Using PBE in CP2K, we computed the band gap and effective hole mass of 8 crystals that contain magnesium. The table summarizes these results.

\begin{tabular}{lrrr}
\hline
crystal & structure & band gap (eV) & hole mass (mₑ) \\
\hline
Mg4SiSnO8 & P2/m & 3.347 & 2.60 \\
Mg4HfGeO8 & P3m1 & 3.315 & 2.38 \\
CaMgO2 & R-3m & 4.060 & 0.91 \\
Mg2Zn3CdO6 & Cm & 1.073 & 0.64 \\
Mg4Te2SeS & P4/mmm & 0.777 & 0.50 \\
MgSnC2N4 & C2/m & 0.533 & 0.37 \\
MgZnSe2 & P3m1 & 1.516 & 0.34 \\
MgPb4Te2Se3 & Cm & 0.718 & 0.18 \\
\hline
\end{tabular}

We observe a positive trend between the effective hole mass and the band gap. Exceptions may occur. Mg4Te2SeS and MgZnSe2 form an exception. Mg4Te2SeS leads in effective hole mass, with 0.50 mₑ against 0.34 mₑ. Its band gap is smaller nonetheless, with 0.777 eV against 1.516 eV. We separate the 4 crystals that contain oxygen from the rest. Their mean band gap is 2.949 eV, against 0.886 eV for the others.